Here you find 12 tantalum-doped crystals that contain sulfur. For each of them, the change in volume per atom, maximum gap near the Fermi level and distance to the site's neighbours were calculated with GFN1-xTB in tblite, and the table shows the results.

| crystal | crystal structure | defect | change in volume (%) | max. gap near the Fermi level (eV) | mean distance to neighbours (Å) |
|---|---|---|---|---|---|
| W3MoSe7S | P3m1 | Ta-doped, cell of 36 atoms | -0.5 | 0.95 | 2.537 |
| WMoSe2S2 | P-3m1 | Ta-doped, cell of 36 atoms | -0.5 | 1.14 | 2.491 |
| WMo3Se2S6 | Cm | Ta-doped, cell of 24 atoms | -1.5 | 0.99 | 2.473 |
| W3SeS5 | Cm | Ta-doped, cell of 27 atoms | -1.3 | 1.61 | 2.458 |
| WSeS | P3m1 | Ta-doped, cell of 36 atoms | -1.1 | 1.17 | 2.443 |
| W4SeS7 | P3m1 | Ta-doped, cell of 48 atoms | -0.5 | 1.38 | 2.442 |
| W2MoS6 | Cm | Ta-doped, cell of 36 atoms | -1.0 | 1.59 | 2.441 |
| WS2 | P6_3/mmc | Ta-doped, cell of 24 atoms | -1.0 | 1.78 | 2.439 |
| WMo3S8 | Pmm2 | Ta-doped, cell of 24 atoms | -1.6 | 1.34 | 2.438 |
| MoS2 | P6_3/mmc | Ta-doped, cell of 24 atoms | -1.8 | 0.88 | 2.438 |
| WMoSeS3 | P3m1 | Ta-doped, cell of 24 atoms | -0.8 | 1.12 | 2.436 |
| WMoS4 | P-6m2 | Ta-doped, cell of 24 atoms | -0.6 | 0.92 | 2.435 |

Of all crystals in the table, Ta-doped WS2 has the largest maximum gap near the Fermi level (1.78 eV), and Ta-doped MoS2 has the smallest maximum gap near the Fermi level (0.88 eV). The maximum gap near the Fermi level does not follow the distance to the site's neighbours in any clear way here.

A close distance to the site's neighbours does not mean a close maximum gap near the Fermi level. For Ta-doped WSeS, the distance to the site's neighbours is 2.443 Å and the maximum gap near the Fermi level 1.17 eV, for Ta-doped W2MoS6 the distance to the site's neighbours is 2.441 Å and the maximum gap near the Fermi level 1.59 eV. On average, the maximum gap near the Fermi level is 1.12 eV for the 8 crystals that contain molybdenum. For the remaining crystals it is 1.48 eV.